The following table summarizes calculated mean nearest-neighbour distance, density and density of states near the Fermi level for 9 crystals that contain titanium. The calculations employed PBE as implemented in Quantum ESPRESSO.

| crystal | mean nearest-neighbour distance (Å) | density (g/cm³) | DOS within 0.2 eV of the Fermi level (states/eV per atom) |
|---|---|---|---|
| Hf4TiCN4 (R3m) | 2.238 | 11.988 | 0.308 |
| Hf3TiN4 (Pm-3m) | 2.243 | 11.761 | 0.383 |
| TiTaMo2 (P4/mmm) | 2.768 | 10.676 | 1.272 |
| TiMo5 (P2/m) | 2.708 | 9.268 | 0.624 |
| Ti3VWC5 (R3m) | 2.142 | 7.292 | 0.401 |
| TiPbAsN (P3m1) | 2.327 | 7.159 | 0.454 |
| TiCo (R-3m) | 2.515 | 6.543 | 1.061 |
| TiAlCoNi (Pmmm) | 2.512 | 6.341 | 0.840 |
| Zr3Ti2C5 (C2/m) | 2.243 | 5.962 | 0.150 |

A higher density of states near the Fermi level is, for the most part, accompanied by a larger mean nearest-neighbour distance. A counterexample is given by Ti3VWC5 and Zr3Ti2C5. With a density of states near the Fermi level of 0.401 states/eV per atom, Ti3VWC5 exceeds Zr3Ti2C5 (0.150 states/eV per atom) in this respect, but its mean nearest-neighbour distance, 2.142 Å, is smaller than the 2.243 Å found for Zr3Ti2C5. The 3 crystals that contain carbon have a mean density of states near the Fermi level of 0.286 states/eV per atom, compared with 0.772 states/eV per atom for the remaining entries. The highest density of states near the Fermi level in the table, 1.272 states/eV per atom, belongs to TiTaMo2, and the lowest, 0.150 states/eV per atom, to Zr3Ti2C5. Volumes computed with PBE tend to be somewhat larger than experimental ones, so the corresponding densities are slightly underestimated.